The electron affinity and minimum direct gap of films with (10-10) faces

We calculated the electron affinity and minimum direct gap of 13 films with (10-10) faces with HSE06, using VASP 6.6.1, and collect the results here. Before these calculations, all structures had been relaxed with PBE.

```
crystal         crystal structure    film  electron affinity (eV)  minimum direct gap (eV)
Hg2SeS(10-10)              P6_3mc   7.5 Å                    4.88                     1.11
ZnO(10-10)               wurtzite  11.4 Å                    4.50                     2.45
CdS(10-10)                 P6_3mc  10.9 Å                    4.25                     2.10
CdPbTe2(10-10)               R-3m   7.8 Å                    3.94                     1.43
InSb(10-10)              wurtzite   8.1 Å                    3.72                     1.28
ZnSe(10-10)              wurtzite  10.5 Å                    3.62                     2.70
CdZnS2(10-10)              P6_3mc   3.5 Å                    3.29                     3.14
MgZnSe2(10-10)             P6_3mc   3.6 Å                    3.12                     3.53
NaS(10-10)                  P-62m  17.7 Å                    2.92                     2.36
ScAl2N3(10-10)              P-3m1   9.1 Å                    2.56                     2.37
ScAlN2(10-10)                R-3m   3.5 Å                    2.39                     2.71
Na3ICl2(10-10)              P-3m1  11.0 Å                    2.33                     4.11
LiCl(10-10)              wurtzite  13.6 Å                    1.43                     7.06
```

Of all the crystals listed, LiCl(10-10) has the largest minimum direct gap (7.06 eV) and Hg2SeS(10-10) the smallest (1.11 eV). On the whole, a larger electron affinity goes with a smaller minimum direct gap, but not in every case. Compare ZnO(10-10) and InSb(10-10). The electron affinity is larger for ZnO(10-10) (4.50 eV against 3.72 eV), but the minimum direct gap of ZnO(10-10) is larger (2.45 eV against 1.28 eV), contrary to the trend.